### Crystals of space group Cmmm: formation energy and minimum optical phonon frequency

For 11 crystals of space group Cmmm, we worked out the formation energy and minimum optical phonon frequency. The method was SevenNet-0+D3(BJ), and the program was SevenNet. The table shows the values.

| crystal | formation energy (eV/atom) | min. optical phonon at Γ (cm⁻¹) |
|---|---|---|
| SrCaZr2O6 | −3.31 | −109.3 |
| KAlF4 | −3.27 | 20.2 |
| La2TaAlO7 | −2.88 | −306.3 |
| Ca2Cl2O | −2.63 | −56.2 |
| ZrGeO4 | −2.51 | 123.3 |
| AlAuF4 | −2.28 | −81.0 |
| Ti2SnPb3O9 | −2.09 | −176.6 |
| GeSnO4 | −1.75 | 119.9 |
| LiInBr4 | −1.28 | −73.7 |
| GePbO4 | −1.25 | 96.7 |
| LiGaBr4 | −1.21 | −112.2 |

The minimum optical phonon frequency is highest for ZrGeO4, at 123.3 cm⁻¹. It is lowest for La2TaAlO7, at −306.3 cm⁻¹. We see no clear link between the formation energy and the minimum optical phonon frequency here. We split the table into two groups. The 3 crystals that contain germanium have a mean minimum optical phonon frequency of 113.3 cm⁻¹. The others average −111.9 cm⁻¹. In the table, a negative phonon frequency stands for an imaginary frequency. An imaginary frequency means that the structure is not stable in this form.